The table lists the density of states near the Fermi level and Fermi velocity of 11 crystals of three elements, calculated with WC+SOC in FLEUR. All structures used here had previously been relaxed with PBEsol. The mean atomic mass follows from the formula alone and does not come from the calculations.

| crystal | structure | mean atomic mass (u) | DOS within 0.2 eV of the Fermi level (states/eV per atom) | mean Fermi velocity (×10⁵ m/s) |
|---|---|---|---|---|
| ZrTaC2 | P4/mmm | 74.0 | 0.29 | 7.307 |
| ZrTaC2 | R-3m | 74.0 | 0.29 | 7.158 |
| TaMoC2 | P4/mmm | 75.2 | 0.45 | 6.974 |
| TiNbMo2 | Heusler | 83.2 | 1.09 | 5.070 |
| Cu2PtRh | I4/mmm | 106.3 | 1.43 | 2.408 |
| TaNbC2 | P4/mmm | 74.5 | 0.33 | 8.558 |
| PtRhRu2 | I4/mmm | 125.0 | 1.21 | 4.593 |
| In2AsP | R-3m | 83.9 | 0.53 | 6.927 |
| PtRhIr2 | I4/mmm | 170.6 | 1.24 | 3.994 |
| TaVC2 | P4/mmm | 64.0 | 0.49 | 5.268 |
| TiTaC2 | R-3m | 63.2 | 0.30 | 6.688 |

Crystals with a higher Fermi velocity tend to have a lower density of states near the Fermi level. One counterexample is TaMoC2, whose Fermi velocity of 6.974 ×10⁵ m/s is higher than that of TiTaC2 (6.688 ×10⁵ m/s), although its density of states near the Fermi level, 0.45 states/eV per atom, is higher than the 0.30 states/eV per atom of TiTaC2. Taking the 3 crystals that contain platinum as a group, their mean Fermi velocity is 3.665 ×10⁵ m/s. The remaining crystals average 6.744 ×10⁵ m/s. Of the crystals in the table, TaNbC2 has the highest Fermi velocity at 8.558 ×10⁵ m/s, and Cu2PtRh has the lowest, at 2.408 ×10⁵ m/s.